## Crystals that contain tellurium: calculated elastic constant C33 and bulk modulus

For 13 crystals that contain tellurium, the table reports elastic constant C33 and bulk modulus as obtained from calculations with MACE-MPA-0. These calculations were carried out in MACE.

```json
[
  {"crystal": "Zr6TiTe2", "structure": "P-62m", "C33 (GPa)": 144.3, "bulk modulus (GPa)": 107},
  {"crystal": "MgZn5TeS5", "structure": "P3m1", "C33 (GPa)": 117.9, "bulk modulus (GPa)": 57},
  {"crystal": "Zn4TeS3", "structure": "P3m1", "C33 (GPa)": 116.7, "bulk modulus (GPa)": 57},
  {"crystal": "TiPbTeO2", "structure": "P4/mmm", "C33 (GPa)": 92.0, "bulk modulus (GPa)": 69},
  {"crystal": "ZnCoTe2", "structure": "P3m1", "C33 (GPa)": 88.1, "bulk modulus (GPa)": 39},
  {"crystal": "MgZnCdTe3", "structure": "P3m1", "C33 (GPa)": 68.9, "bulk modulus (GPa)": 37},
  {"crystal": "HgCdTe2", "structure": "P4/mmm", "C33 (GPa)": 68.8, "bulk modulus (GPa)": 42},
  {"crystal": "Ba3ZnP2Te", "structure": "P4/mmm", "C33 (GPa)": 68.0, "bulk modulus (GPa)": 34},
  {"crystal": "ZnHgTeS", "structure": "P-4m2", "C33 (GPa)": 67.8, "bulk modulus (GPa)": 44},
  {"crystal": "Mn5HgTe6", "structure": "P3m1", "C33 (GPa)": 66.1, "bulk modulus (GPa)": 40},
  {"crystal": "GeBiSbTe4", "structure": "R3m", "C33 (GPa)": 53.0, "bulk modulus (GPa)": 39},
  {"crystal": "CdHgTeS", "structure": "P-4m2", "C33 (GPa)": 48.3, "bulk modulus (GPa)": 38},
  {"crystal": "Sr3GeTe", "structure": "P3m1", "C33 (GPa)": 37.4, "bulk modulus (GPa)": 28}
]
```

Where the elastic constant C33 is higher, the bulk modulus is usually higher as well. The trend does not hold for MgZnCdTe3 relative to Mn5HgTe6. The elastic constant C33 is higher for MgZnCdTe3 (68.9 GPa) than for Mn5HgTe6 (66.1 GPa). The bulk modulus of MgZnCdTe3 (37 GPa) is nonetheless lower than that of Mn5HgTe6 (40 GPa). Zr6TiTe2 shows the highest bulk modulus in the table, with 107 GPa. Sr3GeTe lies at the other end, with 28 GPa. Calculations of this kind do not show whether all of these crystals can be made. Some of them exist only on paper.